The table below lists the change in volume per atom, substitution energy and density of states near the Fermi level of 8 phosphorus-doped crystals, as calculated with r2SCAN in the unnamed code.

```
crystal     crystal structure                     defect  change in volume (%)  substitution energy (eV)  DOS within 0.4 eV of the Fermi level (states/eV per atom)
PaSO             half-Heusler  P-doped, cell of 24 atoms                   0.5                       1.4                                                        1.3
Ge3Sn5                  P-43m  P-doped, cell of 32 atoms                   0.3                       0.3                                                        0.1
ZrAs                 P6_3/mmc  P-doped, cell of 32 atoms                  -0.6                      -0.7                                                        0.3
Hf5Te4                   I4/m  P-doped, cell of 27 atoms                  -1.1                      -0.5                                                        0.6
Re3SnTe4S4                R3m  P-doped, cell of 48 atoms                   0.1                       0.7                                                        0.4
TiS                   WC type  P-doped, cell of 54 atoms                   0.2                       1.0                                                        0.3
YB4                    P4/mbm  P-doped, cell of 40 atoms                   2.5                       3.6                                                        0.1
Ge                        R-3  P-doped, cell of 32 atoms                   0.0                       0.3                                                        0.2
```

The substitution energies roughly follow the changes in volume per atom, with the higher substitution energies found mostly among the crystals of larger change in volume per atom. A counterexample is P-doped Ge3Sn5, whose change in volume per atom (0.3 %) is larger than that of P-doped Re3SnTe4S4 (0.1 %) but whose substitution energy (0.3 eV) is lower than the value for P-doped Re3SnTe4S4 (0.7 eV). The changes in volume per atom range from -1.1 % for P-doped Hf5Te4 to 2.5 % for P-doped YB4. All defects are taken as neutral. Their energies are given for exchange of atoms with the pure elements.